Minimum optical phonon frequency and formation energy of crystals of space group R-3c

This table collects calculated minimum optical phonon frequency and formation energy for 12 crystals of space group R-3c, obtained with MACE-MPA-0 in MACE 0.3.16.

| crystal | min. optical phonon at Γ (cm⁻¹) | formation energy (eV/atom) |
|---|---|---|
| ScTiO3 | -256 | -3.162 |
| YGaO3 | -106 | -2.788 |
| CaCO3 | 110 | -2.458 |
| AlInO3 | -147 | -2.352 |
| MgCO3 | 190 | -2.219 |
| CdCO3 | 91 | -1.524 |
| Zr3N | 91 | -0.945 |
| CdPbO3 | -162 | -0.907 |
| AlInS3 | -80 | -0.667 |
| AlInSe3 | -75 | -0.528 |
| Al5Co | -26 | -0.112 |
| NbCu5 | 59 | 0.153 |

The minimum optical phonon frequency and the formation energy appear unrelated across these crystals. NbCu5 has the highest formation energy in the set, 0.153 eV/atom, while ScTiO3 has the lowest formation energy, -3.162 eV/atom. Negative values in the phonon table denote imaginary frequencies. An imaginary frequency shows that the structure is not stable in this form.